Listed below are the formation energy and density of states near the Fermi level of 10 crystals that contain tin, as calculated in GPAW 26.7.0 with RPBE. Unlike the other columns, the mean atomic mass is not calculated but is determined by the formula alone.

| crystal | structure | mean atomic mass (u) | formation energy (eV/atom) | DOS within 0.2 eV of the Fermi level (states/eV per atom) |
|---|---|---|---|---|
| Co2AgSn | F-43m | 86.11 | 0.36 | 1.319 |
| Cu2AgSn | P-6m2 | 88.42 | 0.17 | 0.449 |
| FeSn2 | P4/mmm | 97.75 | 0.16 | 0.566 |
| GeSn3Pb2 | Imm2 | 140.53 | 0.12 | 0.200 |
| Ni2AgSn | F-43m | 85.99 | 0.12 | 0.657 |
| Cu2SnBi | P-6m2 | 113.70 | 0.05 | 0.416 |
| AgAu2Sn | F-43m | 155.13 | -0.02 | 0.279 |
| AgPd2Sn | F-43m | 109.86 | -0.24 | 0.428 |
| AuPd3SnBi | P3m1 | 140.65 | -0.26 | 0.511 |
| InAuPd3Sn | P3m1 | 124.96 | -0.41 | 0.424 |

The mean atomic mass and the density of states near the Fermi level tend to move in opposite directions: crystals with a higher mean atomic mass mostly show a lower density of states near the Fermi level. Compared with Cu2SnBi, AuPd3SnBi has the higher mean atomic mass (140.65 u against 113.70 u) and nevertheless the higher density of states near the Fermi level (0.511 states/eV per atom against 0.416 states/eV per atom), contrary to the tendency.

A similar mean atomic mass, 86.11 u for Co2AgSn and 85.99 u for Ni2AgSn, does not imply a similar density of states near the Fermi level: the values are 1.319 states/eV per atom and 0.657 states/eV per atom. The highest density of states near the Fermi level in the table belongs to Co2AgSn, at 1.319 states/eV per atom, while the lowest is that of GeSn3Pb2, at 0.200 states/eV per atom.